**Change in volume per atom and distance to the site's neighbours for a set of point defects in crystals that contain scandium**

We report calculated change in volume per atom and distance to the site's neighbours for 13 point defects in crystals that contain scandium. Calculations used SevenNet-0 in SevenNet 0.13.0.

| crystal | crystal structure | defect | change in volume (%) | mean distance to neighbours (Å) |
|---|---|---|---|---|
| YScTa2O8 | P2 | Nb-doped, cell of 24 atoms | 0.11 | 2.0375 |
| ScBiO3 | R3c | Fe-doped, cell of 30 atoms | −1.47 | 2.0805 |
| ScTlS2 | P6_3/mmc | N-doped, cell of 32 atoms | −2.45 | 2.0988 |
| Sc3AlN4 | R-3m | Ge-doped, cell of 32 atoms | 0.13 | 2.1185 |
| ScGa2InO6 | R3 | 25% Zn | 2.24 | 2.1591 |
| Sc3Al2N5 | R-3m | 16.7% Zn | 1.57 | 2.2333 |
| ScAlN2 | P3m1 | 11.1% Cd | 2.81 | 2.2703 |
| Sc2AlInN4 | I4/mmm | O-doped, cell of 32 atoms | 0.01 | 2.3024 |
| ScInN2 | R-3m | C-doped, cell of 28 atoms | 0.75 | 2.3079 |
| YSc2InN4 | I4/mmm | C-doped, cell of 32 atoms | 0.48 | 2.3484 |
| YSc2In3N6 | Cm | 16.7% O | 2.44 | 2.4513 |
| ScPd3 | Cu3Au type | Al-doped, cell of 32 atoms | −0.03 | 2.8001 |
| ScNi2 | cubic Laves | Ti-doped, cell of 24 atoms | −0.94 | 2.8549 |

Ti-doped ScNi2 has the largest distance to the site's neighbours in the table (2.8549 Å), and Nb-doped YScTa2O8 has the smallest distance to the site's neighbours (2.0375 Å). Within this table, change in volume per atom does not follow distance to the site's neighbours in any evident way. Averaged over the 3 crystals that contain oxygen, the distance to the site's neighbours is 2.0924 Å. The other crystals average 2.3786 Å.